### Density and width of the top valence band for a set of crystals that contain oxygen

I run r2SCAN calculations in the unnamed plane-wave code for 18 crystals that contain oxygen, and the table shows the resulting density and width of the top valence band.

| crystal | structure | density (g/cm³) | top valence band width (eV) |
|---|---|---|---|
| HfO2 | Pca2_1 | 10.5 | 0.83 |
| HfO2 | P2_1/c | 10.1 | 0.74 |
| CeO2 | fluorite | 7.1 | 0.80 |
| BiVO4 | I4_1/a | 7.1 | 0.87 |
| LaAlO3 | cubic perovskite | 6.5 | 1.11 |
| LaAlO3 | R-3c | 6.5 | 0.53 |
| ZrO2 | fluorite | 6.2 | 1.67 |
| BaTiO3 | cubic perovskite | 6.1 | 0.96 |
| BaTiO3 | P4mm | 6.0 | 1.30 |
| TeO2 | P2_12_12_1 | 5.6 | 0.79 |
| SrTiO3 | cubic perovskite | 5.1 | 1.06 |
| SrO | rock salt | 5.0 | 1.08 |
| NaNbO3 | cubic perovskite | 4.4 | 1.09 |
| TiO2 | anatase | 3.9 | 0.87 |
| SiO2 | P3_221 | 2.6 | 0.58 |
| SiO2 | P3_121 | 2.6 | 0.58 |
| CaO | zinc blende | 2.6 | 0.62 |
| SiO2 | P4_12_12 | 2.3 | 0.61 |

ZrO2 has the largest width of the top valence band in the table, 1.67 eV, and LaAlO3 (R-3c) the smallest, 0.53 eV. The density tells you little about the width of the top valence band here. The two show no clear link in this table. ZrO2 has a width of the top valence band of 1.67 eV and BaTiO3 (cubic perovskite) one of 0.96 eV, although their density is almost the same (6.2 g/cm³ and 6.1 g/cm³). The crystals that contain silicon (3 of them) have a mean width of the top valence band of 0.59 eV, the others one of 0.95 eV.